## Effective electron mass and lattice parameter c of crystals of space group R-3c that contain oxygen

This table covers 7 crystals of space group R-3c that contain oxygen. Its columns give the effective electron mass and lattice parameter c, computed with LDA using Quantum ESPRESSO.

| crystal | electron mass (mₑ) | c (Å) |
|---|---|---|
| ScBO3 | 1.345 | 14.994 |
| MgCO3 | 1.178 | 14.604 |
| NaPO3 | 1.059 | 11.632 |
| AlBO3 | 0.957 | 13.581 |
| LaAlO3 | 0.700 | 12.954 |
| Ba3NaBiO6 | 0.531 | 11.958 |
| InBO3 | 0.470 | 15.184 |

InBO3 has the largest lattice parameter c here, 15.184 Å. NaPO3 has the smallest, 11.632 Å. For these crystals, the lattice parameter c and the effective electron mass show no clear link. Look at the 3 crystals that contain boron. On average their lattice parameter c is 14.586 Å. For the rest it is 12.787 Å.